Screening of crystals of two elements by density and mean nearest-neighbour distance

Using SevenNet 0.13.0 with SevenNet-l3i5+D3(BJ), we computed the density and mean nearest-neighbour distance for a set of 11 crystals of two elements, listed in the table that follows. One column, the mean atomic mass, is simply worked out from the formula rather than calculated.

```
crystal              density (g/cm³)  mean nearest-neighbour distance (Å)  mean atomic mass (u)
CO2 (R32)                      2.643                                 1.39                    15
ZnF2 (P4_2/mnm)                4.768                                 2.04                    34
AlP (zinc blende)              2.382                                 2.36                    29
GaSe (P-6m2)                   5.032                                 2.46                    74
AlSe (C2/m)                    3.499                                 2.48                    53
CrBr2 (P-1)                    4.509                                 2.52                    71
WSe2 (R3m)                     9.564                                 2.54                   114
MgSe (zinc blende)             3.310                                 2.56                    52
CdSe (zinc blende)             5.530                                 2.65                    96
CdI2 (P-3m1)                   5.687                                 3.00                   122
K2Te (antifluorite)            2.611                                 3.49                    69
```

K2Te stands out with the largest mean nearest-neighbour distance in the table (3.49 Å), and CO2 has the smallest mean nearest-neighbour distance (1.39 Å). There is a general tendency for a larger mean nearest-neighbour distance to come with a higher mean atomic mass, with some exceptions. Not every crystal fits, though. GaSe has a mean atomic mass of 74 u against 52 u for MgSe, but its mean nearest-neighbour distance, at 2.46 Å, is smaller than the 2.56 Å of MgSe.